Calculations with MACE-MPA-0+D3(BJ) in MACE gave maximum shift of a host atom and defect formation energy for 11 point defects in crystals that contain oxygen. The table collects the results.

| crystal | crystal structure | defect | max. shift of a host atom (Å) | defect formation energy (eV) |
|---|---|---|---|---|
| SiO2 | I-42d | O vacancy, cell of 23 atoms | 0.7 | 5.7 |
| ZrHfTi2O8 | Pm | Ti interstitial, cell of 25 atoms | 0.6 | 1.2 |
| LaYAl2O6 | R32 | Y-on-Al antisite, cell of 40 atoms | 0.3 | 1.7 |
| ZnSiO3 | Imm2 | O vacancy (site 2 of 4), cell of 29 atoms | 0.3 | 5.0 |
| MgZnO2 | R3m | O vacancy (next to 1 Mg and 3 Zn), cell of 27 atoms | 0.3 | 4.9 |
| HfO2 | P4_2/nmc | Hf interstitial, cell of 49 atoms | 0.3 | 14.2 |
| AlGaIn2O6 | R3 | In-on-Al antisite, cell of 40 atoms | 0.2 | 3.9 |
| LiRuBi2O6 | P2_1/c | Bi-on-Li antisite, cell of 40 atoms | 0.2 | 2.5 |
| ZrHf2TiO8 | Pm | Ti interstitial, cell of 25 atoms | 0.2 | 2.3 |
| LiCu3O2 | R-3m | Li vacancy, cell of 23 atoms | 0.1 | 2.5 |
| Al3GaO6 | R3 | Ga-on-Al antisite (site 2 of 3), cell of 40 atoms | 0.1 | 3.1 |

The defect formation energy ranges from 1.2 eV for the Ti interstitial in ZrHfTi2O8 to 14.2 eV for the Hf interstitial in HfO2. No clear link between the defect formation energy and the maximum shift of a host atom appears in these data.

All defects here carry no charge. Atoms are exchanged with the pure elements in the energy reference.